Crystals that contain phosphorus: calculated density and volume per atom

We calculated the density and volume per atom of 10 crystals that contain phosphorus at the PBE level with the unnamed plane-wave code. The values are listed in the table below. The mean atomic mass requires no calculation, being determined by the composition of each crystal. The densities reported here may be slightly low, as PBE usually yields volumes a little larger than measured.

| crystal | structure | density (g/cm³) | volume per atom (Å³) | mean atomic mass (u) |
|---|---|---|---|---|
| W3Sn2P | R-3m | 9.12 | 24.89 | 137 |
| NbP | I4_1md | 6.43 | 16.00 | 62 |
| Ga3InP4 | P4/mmm | 5.08 | 18.30 | 56 |
| InP | I-4m2 | 4.57 | 26.46 | 73 |
| Ga2InP3 | I-4m2 | 4.25 | 22.63 | 58 |
| GaP | R3m | 4.01 | 20.85 | 50 |
| GaIn3P2 | P6/mmm | 3.92 | 33.65 | 79 |
| MoB3P4 | P-43m | 3.71 | 14.10 | 32 |
| BP2 | P4/mmm | 3.08 | 13.07 | 24 |
| Al3P2 | P-3m1 | 2.71 | 17.48 | 29 |

- Crystals with a larger volume per atom generally also have a higher mean atomic mass, although the trend is not without exceptions.
- The trend does not hold for GaP and NbP. The volume per atom is larger for GaP (20.85 Å³) than for NbP (16.00 Å³), but the mean atomic mass of GaP, 50 u, is lower than the 62 u of NbP.
- The volume per atom ranges from 13.07 Å³ for BP2 to 33.65 Å³ for GaIn3P2.
- Taking the 4 entries that contain indium separately, we obtain a mean volume per atom of 25.26 Å³, against 17.73 Å³ for the rest of the table.